### Mean nearest-neighbour distance and density of states near the Fermi level for a set of crystals that contain nickel

For 12 crystals that contain nickel, the mean nearest-neighbour distance and density of states near the Fermi level were calculated in VASP at the LDA level and are listed below. No calculation is behind the mean atomic mass. It is fixed by the formula.

```
crystal	structure	mean nearest-neighbour distance (Å)	DOS within 0.2 eV of the Fermi level (states/eV per atom)	mean atomic mass (u)
NiAg2Sn	Heusler	2.74	0.47	98.3
Ni2AgSn	Heusler	2.61	0.52	86.0
NiRu7	P4/mmm	2.56	1.91	95.8
CoNi3PdPt3	P-4m2	2.53	1.36	115.8
InNi3	Pmmm	2.45	1.05	72.7
Hf2NiPtSi4	Pm	2.41	0.34	90.4
NiRuGe2	P2_1/m	2.38	0.41	76.3
NiPdGe2	P2_1/m	2.37	0.32	77.6
NbNi4Ge3	Pm	2.35	0.60	68.2
MnFeNi	P3m1	2.35	1.25	56.5
NiSi	P2_13	2.33	0.32	43.4
Ni6Cu2C	Fm-3m	1.98	0.97	54.6
```

Mean nearest-neighbour distance ranges from 1.98 Å for Ni6Cu2C up to 2.74 Å for NiAg2Sn. By and large, mean nearest-neighbour distance increases along with mean atomic mass across these crystals. Compare CoNi3PdPt3 with Ni2AgSn. The mean atomic mass of CoNi3PdPt3 is higher (115.8 u against 86.0 u), yet its mean nearest-neighbour distance (2.53 Å) is smaller than that of Ni2AgSn (2.61 Å).